Calculated distance to the site's neighbours and density of states near the Fermi level of point defects in crystals that contain selenium

For 10 point defects in crystals that contain selenium, the distance to the site's neighbours and density of states near the Fermi level were calculated with rev-vdW-DF2, using VASP, and the results are collected in the table.

```
crystal     crystal structure                      defect  mean distance to neighbours (Å)  DOS within 0.4 eV of the Fermi level (states/eV per atom)
Pt2SnSe6                P-3m1                    4.17% Sb                           2.8905                                                       0.27
Pt5Se7S3                 P3m1                    4.76% Br                           2.6759                                                       0.30
TaW3Se8                 P-6m2  Sb-doped, cell of 36 atoms                           2.7618                                                       0.31
Sn4TeSe4S3               P3m1                    11.1% As                           2.7532                                                       0.32
HfTiSe4                 P-3m1                    6.25% Cl                           2.6344                                                       0.36
TaMoSe4                 P-6m2   S-doped, cell of 24 atoms                           2.4300                                                       0.37
PtTeSe                  P-3m1                      25% Bi                           2.7425                                                       0.38
NbMoTe2Se2               P3m1  Al-doped, cell of 24 atoms                           2.7631                                                       0.60
NbMoSe2S2               P-6m2  In-doped, cell of 24 atoms                           2.7076                                                       0.70
NbSe2                   P-6m2  Br-doped, cell of 36 atoms                           2.6769                                                       0.73
```

In these data the distance to the site's neighbours does not follow the density of states near the Fermi level in any evident way. No crystal here exceeds Pt2SnSe6 with 4.17% Sb in distance to the site's neighbours, which reaches 2.8905 Å, and none falls below S-doped TaMoSe4, which comes to 2.4300 Å.